Listed are 6 films that contain oxygen with their maximum atomic spin moment, ionisation energy and surface energy, all computed at the r2SCAN level in VASP.

```json
[
  {"crystal": "Zn2CuAs2O8(001)", "crystal structure": "P-1", "film": "6.3 Å", "max. spin moment of an atom (μB)": 0.66, "ionisation energy (eV)": 7.9, "surface energy (J/m²)": 0.351},
  {"crystal": "CrIn2TeO8(010)", "crystal structure": "Cmmm", "film": "3.4 Å", "max. spin moment of an atom (μB)": 2.16, "ionisation energy (eV)": 6.4, "surface energy (J/m²)": 0.920},
  {"crystal": "YCrO3(001)", "crystal structure": "Pnma", "film": "7.8 Å", "max. spin moment of an atom (μB)": 2.82, "ionisation energy (eV)": 4.6, "surface energy (J/m²)": 1.804},
  {"crystal": "NbNiO4(001)", "crystal structure": "P2/c", "film": "5.0 Å", "max. spin moment of an atom (μB)": 0.85, "ionisation energy (eV)": 7.1, "surface energy (J/m²)": 1.121},
  {"crystal": "TaFeO4(001)", "crystal structure": "P2_1/c", "film": "5.1 Å", "max. spin moment of an atom (μB)": 4.07, "ionisation energy (eV)": 6.6, "surface energy (J/m²)": 1.192},
  {"crystal": "NbVO4(100)", "crystal structure": "P-42_1m", "film": "7.0 Å", "max. spin moment of an atom (μB)": 1.72, "ionisation energy (eV)": 5.6, "surface energy (J/m²)": 1.277}
]
```

- Crystals with a higher ionisation energy mostly have a lower surface energy.
- Against this, NbNiO4(001) has a higher ionisation energy than CrIn2TeO8(010) (7.1 eV against 6.4 eV) but a higher surface energy (1.121 J/m² against 0.920 J/m²).
- The ionisation energy ranges from 4.6 eV for YCrO3(001) to 7.9 eV for Zn2CuAs2O8(001).